For 10 crystals of space group Cm, the static permittivity, electronic permittivity and mean nearest-neighbour distance were calculated with r2SCAN, using the unnamed plane-wave code. The results are given in the following table.

```
crystal       static relative permittivity  electronic relative permittivity  mean nearest-neighbour distance (Å)
In2SiGeO7                               10                               3.4                               1.7542
ScAlO3                                  18                               3.7                               1.8860
NbGa2SbO8                               14                               4.0                               1.8928
NbIn2SbO8                               27                               4.0                               1.9546
Sc2AlIn3N6                              11                               6.2                               2.0195
CaMg2ZnCd2O6                             8                               3.8                               2.0231
Ba2CuAgO3                               10                               4.2                               2.0559
Zn2AlAgSe3S                              9                               6.1                               2.3688
GaIn3Te2S4                               8                               5.5                               2.4518
Mg2ZnHgTe3S                             11                               6.7                               2.5391
```

A tendency was apparent for the mean nearest-neighbour distance to be larger in crystals whose electronic permittivity was higher. This did not hold for Sc2AlIn3N6 and Ba2CuAgO3. The electronic permittivity of Sc2AlIn3N6, 6.2, exceeded that of Ba2CuAgO3, 4.2, but the mean nearest-neighbour distance of Sc2AlIn3N6 was smaller, at 2.0195 Å against 2.0559 Å.